## Minimum direct gaps for a set of crystals of three elements

This table holds calculated values of the minimum direct gaps for 9 crystals of three elements, obtained with optB88-vdW in CP2K. For the structures, we rely on a prior relaxation with PBE. The mean atomic mass is given by the formula and is not a calculated result.

| crystal | structure | mean atomic mass (u) | minimum direct gap (eV) |
|---|---|---|---|
| AlGa4As5 | R3m | 68 | 0.3 |
| BaSnO3 | cubic perovskite | 61 | 0.7 |
| VGaC2 | P6_3mc | 36 | 0.7 |
| In2Ge2O7 | C2/m | 44 | 1.7 |
| ZnGeN2 | Pna2_1 | 42 | 1.8 |
| Sn2CO6 | C222 | 38 | 1.8 |
| BaTiO3 | cubic perovskite | 47 | 1.9 |
| BaTiO3 | R3m | 47 | 3.1 |
| BaZrO3 | cubic perovskite | 55 | 3.4 |

In this table, the minimum direct gap does not follow the mean atomic mass in any clear way.